The table below lists the degree of spin polarisation near the Fermi level and Fermi velocity of 6 crystals that contain tellurium, all calculated with LDA in VASP 6.6.1. A prior relaxation with PBEsol fixes the crystal structures used here.

| crystal | degree of spin polarisation (%) | mean Fermi velocity (×10⁵ m/s) |
|---|---|---|
| ZnCrTe2 (R-3m) | 3.09 | 4.424 |
| MnPdTe2 (P-3m1) | 6.91 | 4.365 |
| CrPtTe2 (P-3m1) | 7.44 | 4.705 |
| MnFeTe2 (P-3m1) | 10.08 | 2.922 |
| Cr2SbTe (P-6m2) | 26.14 | 3.700 |
| CrCdTe2 (R3m) | 100.00 | 3.512 |

The highest degree of spin polarisation near the Fermi level belongs to CrCdTe2 (100.00 %) and the lowest to ZnCrTe2 (3.09 %). Where the degree of spin polarisation near the Fermi level is higher, the Fermi velocity tends to be lower. Compare CrPtTe2 with ZnCrTe2. The degree of spin polarisation near the Fermi level is higher for CrPtTe2, 7.44 % against 3.09 %, and still the Fermi velocity of CrPtTe2 is higher: 4.705 ×10⁵ m/s against 4.424 ×10⁵ m/s.